# Density and transverse speed of sound of crystals that contain chlorine

This table shows the density and transverse speed of sound of 17 crystals that contain chlorine. None of the values is measured: all were calculated in SIESTA 5.4.2 with LDA. Since LDA usually gives slightly smaller volumes than measured, the densities it gives are usually slightly too high.

```
crystal        structure  density (g/cm³)  transverse speed of sound (km/s)
Li6BrClO2         P4/mmm            2.744                             4.060
LiCl           rock salt            2.285                             3.619
Na4H3Cl            Pm-3m            1.663                             3.444
NaLiCl2           P4/mmm            2.278                             3.051
MgCl2               Pnnm            2.572                             3.023
Li3ICl2           I4/mmm            3.158                             2.584
BaSr3Cl8           Pm-3m            3.452                             2.093
Ba3SrCl8           Pm-3m            3.695                             1.988
Mg4AsBr3Cl2        P-62m            3.170                             1.809
Sn2SbCl            P-6m2            5.670                             1.556
K2InAgCl6          Fm-3m            3.320                             1.556
Cu4ICl3            P-43m            5.070                             1.479
Cu2BrCl            P-4m2            5.127                             1.419
CuCl         zinc blende            4.552                             1.399
Cu4Br3Cl           P-43m            5.369                             1.375
LiCuBrCl              Pm            3.792                             1.328
Pt2NCl             P-4m2           12.453                             1.160
```

- There is a tendency in the table for the density to be lower where the transverse speed of sound is higher.
- An exception is Sn2SbCl. Its transverse speed of sound (1.556 km/s) is higher than that of LiCuBrCl (1.328 km/s), while its density (5.670 g/cm³) is higher than that of LiCuBrCl (3.792 g/cm³).
- The mean transverse speed of sound is 1.400 km/s for the 5 crystals that contain copper, and 2.495 km/s for those that do not.